In the table, 9 mercury-doped crystals that contain tellurium are listed together with their substitution energy and gap between filled and empty levels, obtained from r2SCAN calculations performed in VASP.

\begin{tabular}{lrrrr}
\hline
crystal & crystal structure & defect & substitution energy (eV) & gap between filled and empty levels (eV) \\
\hline
ZnCu2SiTe4 & I-42m & Hg-doped, cell of 32 atoms & 0.717 & 0.358 \\
CdTe & zinc blende & Hg-doped, cell of 32 atoms & 0.767 & 1.024 \\
ZnTe & wurtzite & Hg-doped, cell of 36 atoms & 0.849 & 1.642 \\
Zn4CdTe4Se & Imm2 & Hg-doped, cell of 50 atoms & 0.873 & 1.419 \\
Ga2Te5 & I4/m & Hg-doped, cell of 56 atoms & 1.463 & 0.000 \\
AlAgTe2 & I-42d & Hg-doped, cell of 32 atoms & 1.659 & 0.000 \\
MgTe & wurtzite & Hg-doped, cell of 36 atoms & 1.817 & 2.347 \\
Mg5Te3Se2 & R-3m & Hg-doped, cell of 30 atoms & 2.619 & 0.373 \\
SrTe & rock salt & Hg-doped, cell of 32 atoms & 4.890 & 0.844 \\
\hline
\end{tabular}

Within this set, the substitution energy cannot be inferred from the gap between filled and empty levels in any clear way. All defects are taken as neutral. Their energies are given for exchange of atoms with the pure elements.